# Table of calculated lattice parameter c and formation energy: crystals of the NiAs type

Listed below are the lattice parameter c and formation energy of 9 crystals of the NiAs type, as calculated with LDA in Quantum ESPRESSO 7.5.

| crystal | c (Å) | formation energy (eV/atom) |
|---|---|---|
| SiC | 4.70 | 0.4421 |
| BN | 3.98 | 0.1340 |
| NiSe | 5.05 | -0.2984 |
| TaC | 5.49 | -0.3000 |
| CoAs | 4.91 | -0.3346 |
| NiS | 5.02 | -0.4801 |
| HfSe | 7.33 | -1.2409 |
| MgS | 6.07 | -1.5713 |
| ZrN | 5.41 | -2.1458 |

The formation energy is highest for SiC (0.4421 eV/atom) and lowest for ZrN (-2.1458 eV/atom). Crystals with a larger lattice parameter c tend to have a lower formation energy. The tendency does not hold for NiSe and CoAs. With a lattice parameter c of 5.05 Å, NiSe exceeds CoAs (4.91 Å), but its formation energy, -0.2984 eV/atom, is higher than that of CoAs, -0.3346 eV/atom.